Below are the change in volume per atom and distance to the site's neighbours of 9 point defects in crystals that contain selenium. All values were calculated with rVV10 in the unnamed code.

\begin{tabular}{lrrrr}
\hline
crystal & crystal structure & defect & change in volume (\%) & mean distance to neighbours (Å) \\
\hline
Cd2SeS & P4/nmm & As-doped, cell of 32 atoms & 0.9 & 2.8439 \\
TaSe2 & R3m & 6.25\% P & -1.2 & 2.4713 \\
HgSe & P3\_221 & Si-doped, cell of 24 atoms & -2.7 & 2.5867 \\
GeSb2Se4 & R3m & Ga-doped, cell of 28 atoms & 1.0 & 2.4652 \\
Se & P3\_121 & 5.56\% Cu & -4.0 & 2.4754 \\
InSe & R3m & Mg-doped, cell of 28 atoms & -0.8 & 2.7593 \\
TiSe2 & CdI2 type & 25\% Hf & 4.0 & 2.6704 \\
Pd2Se3S & P2\_1 & 8.33\% Bi & -4.8 & 2.7342 \\
Hf2TeSeS2 & P3m1 & 12.5\% Sc & 0.1 & 2.5598 \\
\hline
\end{tabular}

The change in volume per atom ranges from −4.8 % for Pd2Se3S with 8.33% Bi to 4.0 % for TiSe2 with 25% Hf. No clear connection between the distance to the site's neighbours and the change in volume per atom can be seen in this table. A similar distance to the site's neighbours does not mean a similar change in volume per atom here: Ga-doped GeSb2Se4 and Se with 5.56% Cu have 2.4652 Å and 2.4754 Å, but 1.0 % and −4.0 %.